The table below collects the calculated minimum optical phonon frequency, longitudinal speed of sound and transverse speed of sound of 10 crystals of space group Cm, obtained with PET-OMat-S in UPET.

```json
[
  {"crystal": "TiWSnTe6", "min. optical phonon at Γ (cm⁻¹)": 40, "longitudinal speed of sound (km/s)": 2.10, "transverse speed of sound (km/s)": 1.246},
  {"crystal": "Ge3Sn2Te4Se", "min. optical phonon at Γ (cm⁻¹)": 37, "longitudinal speed of sound (km/s)": 2.95, "transverse speed of sound (km/s)": 1.670},
  {"crystal": "Zn2CdTe3", "min. optical phonon at Γ (cm⁻¹)": 32, "longitudinal speed of sound (km/s)": 3.40, "transverse speed of sound (km/s)": 1.822},
  {"crystal": "In2B3Sb3As2", "min. optical phonon at Γ (cm⁻¹)": 45, "longitudinal speed of sound (km/s)": 3.66, "transverse speed of sound (km/s)": 1.916},
  {"crystal": "TiSnSe2S2", "min. optical phonon at Γ (cm⁻¹)": 33, "longitudinal speed of sound (km/s)": 3.68, "transverse speed of sound (km/s)": 2.095},
  {"crystal": "Ti4TeSe2S5", "min. optical phonon at Γ (cm⁻¹)": 75, "longitudinal speed of sound (km/s)": 4.14, "transverse speed of sound (km/s)": 2.304},
  {"crystal": "TaNbSb2", "min. optical phonon at Γ (cm⁻¹)": 71, "longitudinal speed of sound (km/s)": 4.62, "transverse speed of sound (km/s)": 2.481},
  {"crystal": "AlGa4As5", "min. optical phonon at Γ (cm⁻¹)": 67, "longitudinal speed of sound (km/s)": 4.87, "transverse speed of sound (km/s)": 2.858},
  {"crystal": "W5Mo3N8", "min. optical phonon at Γ (cm⁻¹)": 80, "longitudinal speed of sound (km/s)": 6.63, "transverse speed of sound (km/s)": 3.786},
  {"crystal": "Sc3GaInN5", "min. optical phonon at Γ (cm⁻¹)": 100, "longitudinal speed of sound (km/s)": 7.65, "transverse speed of sound (km/s)": 4.401}
]
```

As a rule, the longitudinal speed of sound tends to be higher where the minimum optical phonon frequency is higher. One exception is TiWSnTe6: its minimum optical phonon frequency is higher than that of Zn2CdTe3 (40 cm⁻¹ against 32 cm⁻¹), yet its longitudinal speed of sound, 2.10 km/s, is lower than that of Zn2CdTe3, 3.40 km/s. At the top of the range in minimum optical phonon frequency stands Sc3GaInN5 with 100 cm⁻¹, while Zn2CdTe3, with 32 cm⁻¹, sits at the bottom.